### Distance to the site's neighbours and change in volume per atom: values for point defects in crystals that contain gallium

Listed here are 16 point defects in crystals that contain gallium with their distance to the site's neighbours and change in volume per atom. The values were calculated with MACE-MPA-0, using MACE.

| crystal | crystal structure | defect | mean distance to neighbours (Å) | change in volume (%) |
|---|---|---|---|---|
| AgGaS2 | I-42d | Se-doped, cell of 32 atoms | 2.539 | 0.9 |
| Ga4AsP3 | P3m1 | Ge-doped, cell of 32 atoms | 2.414 | 0.2 |
| Zr3Nb2Ga3 | P6_3/mcm | Sn-doped, cell of 32 atoms | 2.976 | 1.4 |
| AlGaIn4P6 | P3m1 | As-doped, cell of 36 atoms | 2.530 | 0.6 |
| GaInSbAs | R3m | 25% Te | 2.907 | 3.8 |
| Ga2O3 | R-3c | 12.5% Ge | 1.972 | 1.1 |
| Al2GaAs3 | C2/m | Be-doped, cell of 30 atoms | 2.513 | −1.5 |
| Ga3Ir | P4_2/mnm | 25% Mn | 2.440 | −1.8 |
| AlGaIn2As4 | R3m | 12.5% Ge | 2.540 | −1.1 |
| GaInP2 | Cm | As-doped, cell of 36 atoms | 2.469 | 0.9 |
| GaIn2N3 | P6_3mc | 16.7% C | 2.133 | 2.0 |
| Ga3SbAs2 | Cm | 5.56% Be | 2.362 | −1.7 |
| LuGaO3 | P3m1 | 25% Zr, −3.6% biaxial strain in the (0001) plane | 2.130 | 3.2 |
| GaF3 | R-3c | Cd-doped, cell of 32 atoms | 2.186 | 4.5 |
| Li3Ga2Ag3 | P-6m2 | Cd-doped, cell of 24 atoms | 2.901 | 1.3 |
| GaN | zinc blende | Pt-doped, cell of 54 atoms | 2.080 | 0.5 |

No crystal in the table exceeds the distance to the site's neighbours of Sn-doped Zr3Nb2Ga3, which is 2.976 Å, and none falls below that of Ga2O3 with 12.5% Ge, which is 1.972 Å. No consistent connection between the distance to the site's neighbours and the change in volume per atom can be seen among these crystals. Although the distance to the site's neighbours of Ga3Ir with 25% Mn (2.440 Å) is close to that of As-doped GaInP2 (2.469 Å), the change in volume per atom is −1.8 % for the one and 0.9 % for the other.